Below are the band gap, mean nearest-neighbour distance, density of states near the Fermi level and density of 10 crystals that contain cadmium. Every value was computed with PBEsol using Quantum ESPRESSO.

```json
[
  {"crystal": "In2CdGeO6", "structure": "P-6m2", "band gap (eV)": 0.000, "mean nearest-neighbour distance (Å)": 1.9895, "DOS within 0.2 eV of the Fermi level (states/eV per atom)": 0.087, "density (g/cm³)": 6.522},
  {"crystal": "Cd2Au", "structure": "antifluorite", "band gap (eV)": 0.000, "mean nearest-neighbour distance (Å)": 2.7843, "DOS within 0.2 eV of the Fermi level (states/eV per atom)": 0.387, "density (g/cm³)": 10.538},
  {"crystal": "Sc4CdPb", "structure": "P-6m2", "band gap (eV)": 0.000, "mean nearest-neighbour distance (Å)": 2.9510, "DOS within 0.2 eV of the Fermi level (states/eV per atom)": 1.397, "density (g/cm³)": 6.177},
  {"crystal": "Cd2TeSe", "structure": "P4/nmm", "band gap (eV)": 0.000, "mean nearest-neighbour distance (Å)": 2.8089, "DOS within 0.2 eV of the Fermi level (states/eV per atom)": 0.337, "density (g/cm³)": 7.208},
  {"crystal": "CdSiAs2", "structure": "R3m", "band gap (eV)": 0.000, "mean nearest-neighbour distance (Å)": 2.4107, "DOS within 0.2 eV of the Fermi level (states/eV per atom)": 0.299, "density (g/cm³)": 4.902},
  {"crystal": "InCd", "structure": "P4/nmm", "band gap (eV)": 0.000, "mean nearest-neighbour distance (Å)": 3.0957, "DOS within 0.2 eV of the Fermi level (states/eV per atom)": 0.395, "density (g/cm³)": 8.168},
  {"crystal": "Al2CdPd", "structure": "Heusler", "band gap (eV)": 0.000, "mean nearest-neighbour distance (Å)": 2.7548, "DOS within 0.2 eV of the Fermi level (states/eV per atom)": 0.526, "density (g/cm³)": 7.037},
  {"crystal": "Sr2CdWS6", "structure": "I4/m", "band gap (eV)": 0.000, "mean nearest-neighbour distance (Å)": 2.5158, "DOS within 0.2 eV of the Fermi level (states/eV per atom)": 0.221, "density (g/cm³)": 4.942},
  {"crystal": "CdIrSi3", "structure": "I4mm", "band gap (eV)": 0.000, "mean nearest-neighbour distance (Å)": 2.5098, "DOS within 0.2 eV of the Fermi level (states/eV per atom)": 0.383, "density (g/cm³)": 7.971},
  {"crystal": "Cd2CuO3", "structure": "Immm", "band gap (eV)": 0.000, "mean nearest-neighbour distance (Å)": 2.0300, "DOS within 0.2 eV of the Fermi level (states/eV per atom)": 0.140, "density (g/cm³)": 7.771}
]
```

The mean nearest-neighbour distance ranges from 1.9895 Å for In2CdGeO6 up to 3.0957 Å for InCd. Crystals with a larger mean nearest-neighbour distance mostly show a higher density of states near the Fermi level as well, with some exceptions. Comparing Cd2TeSe and Al2CdPd shows an exception. The mean nearest-neighbour distance is larger for Cd2TeSe (2.8089 Å) than for Al2CdPd (2.7548 Å). The density of states near the Fermi level, however, is lower for Cd2TeSe (0.337 states/eV per atom) than for Al2CdPd (0.526 states/eV per atom).

As is usual with PBEsol, the calculated band gaps are likely to be smaller than the measured values.